### Minimum direct gap and formation energy computed for crystals that contain oxygen

The following table gives calculated values of minimum direct gap and formation energy for 9 crystals that contain oxygen. All calculations used WC and were run in SIESTA.

```
crystal	minimum direct gap (eV)	formation energy (eV/atom)
Mg2ZrHfO6 (P4/mmm)	1.174	-2.721
WO3 (P6/mmm)	1.251	-2.219
NaAgO (I4/mmm)	1.391	-0.842
Sr2ZrTiO6 (Fm-3m)	2.380	-3.450
Sr2HfTiO6 (I4/m)	2.743	-3.575
YAgO2 (P6_3/mmc)	2.748	-2.452
ZrO2 (P4_2/nmc)	4.005	-3.705
Si2GeO6 (C222)	4.401	-2.252
LiGeBO4 (I-4)	4.731	-2.211
```

The formation energy ranges from −3.705 eV/atom for ZrO2 to −0.842 eV/atom for NaAgO. Within this set, the minimum direct gap does not follow the formation energy in any clear way. Calculations of this type do not establish that all of these crystals can be made, and some have never been more than a model.